**Extinction coefficient at 589 nm and refractive index at 589 nm of crystals of four elements**

The table lists extinction coefficient at 589 nm and refractive index at 589 nm for 10 crystals of four elements. All values were calculated with r2SCAN in VASP 6.6.1. These calculations start from structures relaxed with PBEsol.

| crystal | extinction coefficient at 589 nm | refractive index at 589 nm |
|---|---|---|
| ZrZnCu2Se4 (I-42m) | 0.8 | 4.1 |
| ZrZnAg2Se4 (I-42m) | 0.2 | 3.5 |
| Cu2HgSnTe4 (I-4) | 1.4 | 3.4 |
| Cu2HgSnSe4 (I-4) | 1.2 | 3.0 |
| Cu2HgSnS4 (I-4) | 0.9 | 2.9 |
| Lu2NbVO8 (C2) | 0.0 | 2.4 |
| LaLu2YO6 (Pmn2_1) | 0.0 | 2.1 |
| LaLu4Y3O12 (Pm) | 0.0 | 2.1 |
| KNa3H4S4 (P1) | 0.0 | 1.7 |
| K3NaH4S4 (P1) | 0.0 | 1.6 |

The refractive index at 589 nm spans from 1.6 for K3NaH4S4 to 4.1 for ZrZnCu2Se4. Sorting by refractive index at 589 nm roughly sorts by extinction coefficient at 589 nm too. The crystals with a higher refractive index at 589 nm mostly show a higher extinction coefficient at 589 nm. ZrZnCu2Se4 goes against this trend. Its refractive index at 589 nm is higher than that of Cu2HgSnTe4, 4.1 against 3.4. Yet its extinction coefficient at 589 nm is lower, 0.8 against 1.4. Mean refractive index at 589 nm: 3.5 for the 3 crystals that contain selenium, 2.3 for all others.